The table lists minimum direct gap and ionisation energy for 11 films that contain selenium. We compute every value with HSE06@PBE, running GPAW 26.7.0. We don't relax the structures in these runs. That step uses PBEsol, a different method, and happens first.

| crystal | crystal structure | film | minimum direct gap (eV) | ionisation energy (eV) |
|---|---|---|---|---|
| ZnSe(11-20) | wurtzite | 4.0 Å | 3.8 | 6.706 |
| Pb5TeSe4(100) | C2/m | 18.9 Å | 0.9 | 4.753 |
| MgZnSe2(11-20) | P3m1 | 6.1 Å | 3.5 | 6.614 |
| AlInSe3(11-20) | R3c | 13.3 Å | 1.7 | 6.464 |
| Zr5Se2O8(101) | – | 15 Å, Se at the surface | 2.4 | 6.367 |
| In2CdSe4(101) | I-42m | 5.2 Å | 2.4 | 6.754 |
| TeSe5(100) | C2 | 15.8 Å | 1.1 | 5.844 |
| Zn5Se3O2(110) | – | 10 Å, O at the surface | 1.4 | 5.921 |
| BiSeCl(001) | Pnma | 15.0 Å | 2.4 | 6.367 |
| Sn2SeS(11-20) | R-3m | 8.3 Å | 1.3 | 4.810 |
| ZnCdSe2(11-20) | R3m | 8.3 Å | 2.5 | 6.323 |

Ionisation energy and minimum direct gap tend to move together here: a higher ionisation energy usually comes with a larger minimum direct gap. AlInSe3(11-20) breaks this: its ionisation energy is 6.464 eV against 6.323 eV for ZnCdSe2(11-20), so it has the higher ionisation energy, yet its minimum direct gap of 1.7 eV is smaller than the 2.5 eV of ZnCdSe2(11-20). In2CdSe4(101) and MgZnSe2(11-20) break the pattern too: In2CdSe4(101) has the higher ionisation energy (6.754 eV against 6.614 eV), yet its minimum direct gap is smaller, 2.4 eV against 3.5 eV.